Calculated formation energy and volume per atom of crystals of four elements

The table below lists the formation energy and volume per atom of 9 crystals of four elements, as calculated with PBE in VASP 6.6.1. The mean atomic mass is given by the composition and is therefore independent of the calculations reported here.

```
crystal,formation energy (eV/atom),volume per atom (Å³),mean atomic mass (u)
HfSi2GeO8 (Pmmm),-2.41,9.77,36
Y2VGaO7 (Cm),-2.87,14.81,37
BaSrNbO4 (I4mm),-2.77,15.73,55
Sc10FeGe6Sn (P-31m),-0.63,19.71,59
Zr2Ti3W3Si8 (Pmm2),-0.32,15.81,69
Fe4CoNi2Pt (P4mm),0.00,12.21,74
Mn2CoCuSb2 (R3m),-0.04,17.57,79
EuGaRu2As (I4mm),-0.55,18.81,100
Hf6AlBSb (P-6),-0.44,19.45,137
```

On the whole, mean atomic mass and formation energy move in the same direction across the table, although individual crystals depart from this. This does not hold for Hf6AlBSb and Fe4CoNi2Pt. The mean atomic mass is 137 u for Hf6AlBSb and 74 u for Fe4CoNi2Pt, while the formation energy is -0.44 eV/atom and 0.00 eV/atom, so the formation energy of Hf6AlBSb is lower.

The tendency is not followed by EuGaRu2As and Zr2Ti3W3Si8 either. For EuGaRu2As the mean atomic mass is 100 u and for Zr2Ti3W3Si8 it is 69 u, so that EuGaRu2As has the higher mean atomic mass. Its formation energy, however, is lower: -0.55 eV/atom for EuGaRu2As against -0.32 eV/atom for Zr2Ti3W3Si8. Of the crystals in the table, Fe4CoNi2Pt has the highest formation energy, at 0.00 eV/atom, and Y2VGaO7 the lowest, at -2.87 eV/atom. For the 3 entries that contain oxygen, the mean formation energy amounts to -2.68 eV/atom, as against -0.33 eV/atom for the remainder.

The densities here should be read with the fact in mind that PBE usually gives slightly larger volumes than measured, and therefore slightly low densities. Calculations of this type do not indicate whether each of these crystals can be synthesised. Some are known only on paper.